The numbers below are calculated, not measured: heat capacity at 300 K, Poisson's ratio and Young's modulus for 10 crystals that contain hafnium, obtained with PET-OMAD-S in UPET 0.3.1.

| crystal | isobaric heat capacity at 300 K (J/(K·mol of atoms)) | Poisson's ratio | Young's modulus (GPa) |
|---|---|---|---|
| ScHfB4 (Pmmm) | 16.5 | 0.130 | 453 |
| HfTaCN (P4/mmm) | 19.2 | 0.264 | 385 |
| HfMoC2 (P-3m1) | 19.9 | 0.260 | 382 |
| ZrHf2C3 (Immm) | 19.3 | 0.223 | 371 |
| HfRh3 (Cu3Au type) | 24.2 | 0.290 | 280 |
| HfCo2Si2 (I4/mmm) | 21.5 | 0.268 | 263 |
| HfRu (CsCl type) | 24.0 | 0.286 | 253 |
| HfFeSi (Pnma) | 22.4 | 0.289 | 226 |
| ScHfNi4Si4 (Cmmm) | 22.2 | 0.326 | 169 |
| HfAlPd2 (P6_3/mmc) | 23.7 | 0.336 | 149 |

Of all the entries, ScHfB4 has the lowest Poisson's ratio (0.130), while HfAlPd2 has the highest (0.336). Looking down the columns, crystals with a higher Young's modulus usually show a lower Poisson's ratio. For HfTaCN and ZrHf2C3, the Young's modulus is 385 GPa and 371 GPa, and the Poisson's ratio is 0.264 and 0.223. Here the crystal with the higher Young's modulus has the higher Poisson's ratio, against the tendency.